The following table covers 10 crystals with the zinc-blende structure that contain platinum and gives their density and volume per atom as calculated with PBE in VASP. We take the mean atomic mass from the formula. It is not a calculation result.

| crystal | density (g/cm³) | mean atomic mass (u) | volume per atom (Å³) |
|---|---|---|---|
| PtC | 13.1 | 103.5 | 13.14 |
| FePt | 11.1 | 125.5 | 18.81 |
| BePt | 10.6 | 102.0 | 16.00 |
| PtAs | 10.1 | 135.0 | 22.25 |
| PtGe | 10.1 | 133.9 | 22.09 |
| PtSe | 9.8 | 137.0 | 23.13 |
| PtTe | 9.8 | 161.3 | 27.36 |
| PtSb | 9.7 | 158.4 | 27.00 |
| PtS | 9.5 | 113.6 | 19.83 |
| CsPt | 5.6 | 164.0 | 48.59 |

The volume per atom ranges from 13.14 Å³ for PtC up to 48.59 Å³ for CsPt. In general, where the volume per atom is larger, the mean atomic mass is higher too. The trend fails for BePt against PtC: BePt leads in volume per atom (16.00 Å³ against 13.14 Å³), but its mean atomic mass is lower (102.0 u against 103.5 u). Replacing one element by the next in its group raises the volume per atom each time: PtS 19.83 Å³, PtSe 23.13 Å³, PtTe 27.36 Å³.